## Crystals of four elements compared by formation energies

Calculations with PBE in CP2K 2026.2 gave the formation energies of the 10 crystals of four elements in this table. The mean atomic mass follows directly from the formula and is not a calculated value.

| crystal | structure | mean atomic mass (u) | formation energy (eV/atom) |
|---|---|---|---|
| LuSc2AlO6 | R3 | 39 | -3.34 |
| Cs3ScV2O8 | P-3m1 | 48 | -2.53 |
| Zr2TiPb3O9 | P3m1 | 66 | -2.41 |
| LiMn2CuO4 | P-1 | 31 | -1.50 |
| ZrCrMoN3 | P3m1 | 47 | -0.81 |
| VCo2PtSi2 | P2_1/m | 70 | -0.51 |
| Sr6TeCN2 | P4/mmm | 69 | -0.32 |
| VMo3Si4Ge4 | Imm2 | 62 | -0.23 |
| AlGa3Bi2As2 | P3m1 | 100 | -0.10 |
| Ca2Hg2SeC | P-6 | 95 | -0.09 |

Crystals with a higher formation energy mostly have a higher mean atomic mass. An exception: LiMn2CuO4 has a higher formation energy than Cs3ScV2O8 (-1.50 eV/atom against -2.53 eV/atom), and still its mean atomic mass of 31 u is lower than that of Cs3ScV2O8, 48 u. Compare ZrCrMoN3 with Zr2TiPb3O9 as well. The formation energy of ZrCrMoN3 is higher (-0.81 eV/atom versus -2.41 eV/atom), while its mean atomic mass is lower (47 u versus 66 u), which is another exception. The highest formation energy belongs to Ca2Hg2SeC, at -0.09 eV/atom, and the lowest formation energy to LuSc2AlO6, at -3.34 eV/atom.